This entry gives band gap and ionisation energy for 17 films that contain calcium. The values come from PBE calculations in GPAW. The crystal structures come from an earlier relaxation with PBEsol.

| crystal | crystal structure | film | band gap (eV) | ionisation energy (eV) |
|---|---|---|---|---|
| CaSO4(110) | F-43m | 6.0 Å | 5.14 | 7.41 |
| CaPbF4(010) | P2_1/m | 7.5 Å | 4.71 | 6.58 |
| CaHfO2F2(11-20) | R3m | 7.4 Å | 4.16 | 5.62 |
| CaMgC2N4(010) | C2/m | 6.9 Å | 3.32 | 4.98 |
| CaTiO3(001) | Pnma | 10.7 Å | 2.81 | 6.13 |
| SrCaS2(110) | – | 8 Å, Ca at the surface | 2.34 | 4.64 |
| CaMgS2(11-20) | R-3m | 7.7 Å | 2.30 | 4.81 |
| CaSb2O6(11-20) | P-31m | 10.5 Å | 1.76 | 7.07 |
| CaMg2Sb2(0001) | – | 8 Å, Mg at the surface | 1.49 | 3.99 |
| Ca2IN(11-20) | R-3m | 7.5 Å | 1.35 | 3.39 |
| Ca2SbCl(11-20) | P3m1 | 9.2 Å | 1.31 | 4.02 |
| CaAlCuSb2(11-20) | P3m1 | 4.4 Å | 1.27 | 4.46 |
| CaPbH4(100) | Pmn2_1 | 7.2 Å | 1.06 | 4.16 |
| CaCd2Sb2(0001) | – | 8 Å, Cd at the surface | 0.72 | 4.08 |
| SrCaPBr(110) | – | 9 Å, Ca at the surface | 0.63 | 3.29 |
| CaCdGeP2(11-20) | P6_3mc | 4.0 Å | 0.58 | 4.37 |
| CaPbS2(11-20) | R-3m | 6.1 Å | 0.32 | 3.80 |

There is a tendency here. Crystals with a higher ionisation energy usually have a larger band gap. An example that breaks the trend is CaCdGeP2(11-20), whose ionisation energy of 4.37 eV is higher than the 3.39 eV of Ca2IN(11-20), but whose band gap of 0.58 eV is smaller than the 1.35 eV of Ca2IN(11-20).